### Computed c-axis product of resistivity and mean free path, density and basal-plane Drude plasma energy for crystals of space group I4mm

The following table holds calculated c-axis product of resistivity and mean free path, density and basal-plane Drude plasma energy for 7 crystals of space group I4mm. Quantum ESPRESSO was used with PBEsol for all of them.

| crystal | c-axis product of resistivity and mean free path (×10⁻¹⁶ Ω m²) | density (g/cm³) | basal-plane Drude plasma energy (eV) |
|---|---|---|---|
| ZrHfTiN3 | 16.7 | 9.08 | 8.0 |
| NbVMo | 7.8 | 8.76 | 7.1 |
| ZrHfAlN3 | 67.1 | 8.74 | 6.6 |
| TiTaMo | 11.3 | 11.06 | 6.2 |
| CdIrSi3 | 17.0 | 7.97 | 5.9 |
| VSiGe | 14.8 | 6.28 | 4.9 |
| LaIrSi3 | 19.0 | 7.76 | 4.0 |

The highest density in the table belongs to TiTaMo, at 11.06 g/cm³. The lowest belongs to VSiGe, at 6.28 g/cm³. As a rule, a higher basal-plane Drude plasma energy goes with a higher density in this table.

Not every pair follows the trend. For NbVMo, the basal-plane Drude plasma energy is 7.1 eV and the density is 8.76 g/cm³. For TiTaMo, they are 6.2 eV and 11.06 g/cm³. So NbVMo has the higher basal-plane Drude plasma energy but the lower density. 3 crystals in the table contain silicon. Their mean density is 7.34 g/cm³. The mean for the others is 9.41 g/cm³.